The densities of states near the Fermi level of 6 crystals that contain barium were calculated with PBE in Quantum ESPRESSO and are listed below. The mean atomic mass is not a calculated result. It follows from the formula.

```
crystal,structure,mean atomic mass (u),DOS within 0.2 eV of the Fermi level (states/eV per atom)
BaHg,CsCl type,169,0.735
Ba2NbFeO6,Pmm2,52,0.224
BaSi2,CdI2 type,64,0.330
BaCaBi2Sb2,Cm,140,0.492
Ba3La2Bi3,P-4m2,165,1.243
BaSrTa2O6,P4/mmm,68,0.253
```

Crystals with a higher density of states near the Fermi level mostly have a higher mean atomic mass as well. BaSi2 and BaSrTa2O6 go against this. BaSi2 has the higher density of states near the Fermi level (0.330 states/eV per atom against 0.253 states/eV per atom), yet its mean atomic mass is lower: 64 u against 68 u. Range of the density of states near the Fermi level: from 0.224 states/eV per atom for Ba2NbFeO6 to 1.243 states/eV per atom for Ba3La2Bi3.